Here are volume per atom, net spin moment per atom and density for 11 crystals that contain iron. None of these are measured. They were calculated with r2SCAN+rVV10 in the unnamed plane-wave code.

```
crystal        structure  volume per atom (Å³)  net moment per atom (μB)  density (g/cm³)
MnFe3Pd2Pt2         Pmmm                 13.99                       1.9            12.25
ThFe2        cubic Laves                 17.14                       1.2            11.10
InFeCo2          Heusler                 12.96                       1.4             9.24
FeRu5Sn6            C2/m                 19.30                       0.5             9.13
TiFePb2O6         P4/mmm                 11.75                       0.4             8.68
Fe4Co3Ni           Im-3m                 11.32                       2.3             8.41
Ba2TaFeO6          Fm-3m                 13.24                       0.5             7.62
MnFe7              Fm-3m                 12.33                       2.9             7.51
SrLuFe2O5         P4/mmm                 11.87                       0.9             7.06
La2AlFeO6          Fm-3m                 11.35                       0.5             6.68
RbFeCl3         P6_3/mmc                 24.73                       0.8             3.33
```

MnFe7 has the largest net spin moment per atom, at 2.9 μB. TiFePb2O6 has the smallest, at 0.4 μB. Is net spin moment per atom related to density in this table? Not in any clear way. Ba2TaFeO6 and MnFe7 have nearly the same density: 7.62 g/cm³ and 7.51 g/cm³. Their net spin moment per atom differs clearly: 0.5 μB against 2.9 μB. Not all of these crystals need to exist in practice. Calculations like these do not settle that, and some are only on paper.